Listed below are 9 films with (110) faces with their minimum direct gap and electron affinity. All values were calculated with PBEsol, using SIESTA.

```
crystal         crystal structure              film  minimum direct gap (eV)  electron affinity (eV)
Cs2NaScI6(110)              Fm-3m             8.4 Å                    2.447                     3.1
Mg2ZnCdO4(110)               P4mm             4.4 Å                    2.049                     3.4
ZnTe(110)             zinc blende            15.0 Å                    1.848                     3.4
SiC(110)              zinc blende  15.4 Å, H-capped                    1.574                     3.5
InP(110)              zinc blende             8.3 Å                    1.446                     3.9
SiGe2Sn(110)                I-42d  10.3 Å, H-capped                    1.081                     3.4
BaTe(110)               rock salt             7.4 Å                    1.036                     2.1
Na2Se3(110)                Cmc2_1            17.3 Å                    0.724                     4.0
ScCoTe(110)          half-Heusler             4.2 Å                    0.354                     2.8
```

The minimum direct gap and the electron affinity appear unrelated across this table. Taking the 3 crystals that contain tellurium, the electron affinity averages 2.8 eV, against 3.5 eV for the remainder. Na2Se3(110) has the largest electron affinity in the table, at 4.0 eV, and BaTe(110) the smallest, at 2.1 eV.